### Lattice parameter c and Poisson's ratio for a set of crystals of space group P-42_1m that contain oxygen

I ran r2SCAN calculations in the unnamed plane-wave code for 6 crystals of space group P-42_1m that contain oxygen, and the table below gives the lattice parameter c and Poisson's ratio that came out of them.

| crystal | c (Å) | Poisson's ratio |
|---|---|---|
| HfSnO4 | 6.438 | 0.297 |
| HfGeO4 | 6.137 | 0.274 |
| GeSnO4 | 6.084 | 0.276 |
| SnSiO4 | 5.912 | 0.258 |
| La2Si3N4O3 | 5.135 | 0.269 |
| Lu2Si3N4O3 | 4.840 | 0.255 |

- HfSnO4 comes out with the highest Poisson's ratio in the table (0.297), and Lu2Si3N4O3 with the lowest Poisson's ratio (0.255).
- The Poisson's ratio follows the lattice parameter c fairly well, in the sense that crystals whose lattice parameter c is larger mostly have a higher Poisson's ratio too.
- Not every pair fits, though. HfGeO4 has a lattice parameter c of 6.137 Å and GeSnO4 one of 6.084 Å, so HfGeO4 is the one with the larger lattice parameter c, and still its Poisson's ratio of 0.274 is lower than the 0.276 of GeSnO4.
- The mean Poisson's ratio is 0.261 for the 3 crystals that contain silicon and 0.282 for all the others.